We collect here the longitudinal speed of sound, elastic constant C11, density and bulk modulus of 8 crystals that contain phosphorus. SevenNet-0 calculations in SevenNet provide every value.

```
crystal             longitudinal speed of sound (km/s)  C11 (GPa)  density (g/cm³)  bulk modulus (GPa)
In3SbAsP (P3m1)                                    3.3       57.5            5.159                39.5
In2SbP (P-4m2)                                     3.4       58.8            5.068                41.4
Ga3InSb2P2 (R3m)                                   3.8       75.6            4.899                46.8
Ca3Ag3As2P (P-62m)                                 4.0       82.8            5.413                57.5
Al4SbAsP2 (P-42m)                                  6.0      103.1            3.268                74.8
Al3As2P (I-4m2)                                    6.2      130.0            3.213                76.7
Zr10Al3P3 (P-62m)                                  5.0      157.1            5.705               100.9
NbP (I4_1md)                                       6.5      290.6            6.350               179.4
```

Crystals with a higher longitudinal speed of sound tend to have a higher elastic constant C11 as well. One exception involves Al4SbAsP2 and Zr10Al3P3. Although Al4SbAsP2 has the higher longitudinal speed of sound, with 6.0 km/s against 5.0 km/s, its elastic constant C11 of 103.1 GPa is lower than that of Zr10Al3P3, 157.1 GPa.